This entry records calculated volume per atom and Poisson's ratio for 12 crystals that contain arsenic. All values were obtained with PBE as implemented in GPAW 26.7.0.

\begin{tabular}{lrrr}
\hline
crystal & structure & volume per atom (Å³) & Poisson's ratio \\
\hline
AlGa2As3 & P3m1 & 23.85 & 0.243 \\
GaAs & R-3m & 24.37 & 0.230 \\
Al3InAs4 & P-43m & 24.88 & 0.262 \\
K2Ca2BiAs & P4mm & 37.72 & 0.281 \\
BaSrCd4As4 & C2/m & 27.37 & 0.258 \\
GaInSbAs & P3m1 & 29.69 & 0.266 \\
In4AsP3 & P-43m & 27.02 & 0.278 \\
InAs & Pa-3 & 26.82 & 0.275 \\
PtAs2 & Pa-3 & 18.56 & 0.248 \\
AlAs & Pa-3 & 21.65 & 0.234 \\
GaAs & Pa-3 & 22.09 & 0.229 \\
AlIn3As4 & P-43m & 27.76 & 0.266 \\
\hline
\end{tabular}

The Poisson's ratio ranges from 0.229 for GaAs (Pa-3) to 0.281 for K2Ca2BiAs. In most cases, a crystal with a higher Poisson's ratio also has a larger volume per atom.

PtAs2 and GaAs (R-3m) run against this tendency. PtAs2 has the higher Poisson's ratio of the two (0.248 against 0.230), yet its volume per atom is smaller (18.56 Å³ against 24.37 Å³). The same departure is seen for In4AsP3 relative to GaInSbAs. Although In4AsP3 has the higher Poisson's ratio (0.278 against 0.266 for GaInSbAs), its volume per atom, 27.02 Å³, is smaller than that of GaInSbAs, which is 29.69 Å³. Along AlAs 0.234, GaAs (Pa-3) 0.229, InAs 0.275, where a single element moves down its group, the Poisson's ratio rises at some steps and falls at others.